This table contains minimum direct gap, mean nearest-neighbour distance, density and formation energy of 12 crystals of four elements. The values come from optB88-vdW calculations run in CP2K.

\begin{tabular}{lrrrrr}
\hline
crystal & structure & minimum direct gap (eV) & mean nearest-neighbour distance (Å) & density (g/cm³) & formation energy (eV/atom) \\
\hline
Cs2LiYCl6 & Fm-3m & 4.88 & 2.8184 & 3.3 & -2.475 \\
Sc2GaB3N6 & Cm & 1.17 & 1.6334 & 3.7 & -0.999 \\
Cs2LiBiCl6 & Fm-3m & 3.87 & 2.8291 & 3.8 & -1.892 \\
Al2Ag2SeS3 & C2 & 1.71 & 2.3648 & 4.1 & -0.905 \\
CsGeI2Br & Pmmm & 1.95 & 3.1484 & 4.5 & -1.271 \\
Ge3SnSe2S2 & Imm2 & 0.61 & 2.6025 & 4.8 & -0.389 \\
GeSn2Se3S3 & Cm & 0.58 & 2.6042 & 4.9 & -0.290 \\
AlCd2AgSe4 & I-42m & 0.70 & 2.5240 & 5.1 & -0.646 \\
Ge4Te2SeS & P2/m & 0.42 & 2.8751 & 5.4 & -0.203 \\
HfSn2Se3S3 & Cm & 0.63 & 2.6252 & 5.4 & -0.745 \\
PtSn3Se3S5 & Pm & 0.58 & 2.5809 & 5.5 & -0.435 \\
ZnHgPb6S8 & P2/m & 0.94 & 2.6902 & 6.8 & -0.667 \\
\hline
\end{tabular}

Sorting the entries by mean nearest-neighbour distance does not produce any clear trend in minimum direct gap. With almost equal mean nearest-neighbour distance values, 2.8291 Å for Cs2LiBiCl6 and 2.8751 Å for Ge4Te2SeS, the two differ clearly in minimum direct gap: 3.87 eV against 0.42 eV. CsGeI2Br has the largest mean nearest-neighbour distance, at 3.1484 Å. Sc2GaB3N6 has the smallest, at 1.6334 Å.